### Table of formation energy, Young's modulus and Poisson's ratio for crystals that contain molybdenum

We calculated the formation energy, Young's modulus and Poisson's ratio of 12 crystals that contain molybdenum. The method was PET-OMat-S, and the program was UPET.

```
crystal      structure  formation energy (eV/atom)  Young's modulus (GPa)  Poisson's ratio
WMo5N6            C2/m                     -0.4533                 536.73             0.24
NbMo3N4           P2/m                     -0.5985                 509.13             0.24
Al3Mo3Si2Ge         C2                     -0.3507                 252.22             0.25
CrMo2N3         Cmc2_1                     -0.5000                 441.98             0.25
Nb2Mo2Se5S          Pm                     -0.6665                  90.05             0.25
VMoC2             P3m1                     -0.1891                 463.69             0.26
MoSiGe            Fdd2                     -0.2010                 222.42             0.28
TaW5Mo2         I4/mmm                     -0.0483                 306.34             0.31
Li7Mo            Fm-3m                      0.3698                  23.36             0.32
MoPb2           P6_222                      0.7436                  90.41             0.34
CoCuRhMo         I-4m2                      0.0835                 204.87             0.35
Ta2Mo            P-3m1                     -0.1025                 164.61             0.37
```

In most cases, a crystal with a higher formation energy also has a higher Poisson's ratio. This is a tendency, not a law. Ta2Mo and Li7Mo are a counterexample. With 0.3698 eV/atom against -0.1025 eV/atom, Li7Mo has the higher formation energy. But its Poisson's ratio is lower: 0.32, against 0.37 for Ta2Mo. The formation energy ranges from -0.6665 eV/atom for Nb2Mo2Se5S to 0.7436 eV/atom for MoPb2.

Keep in mind that these calculations do not show whether every crystal can be made. Some exist only on paper.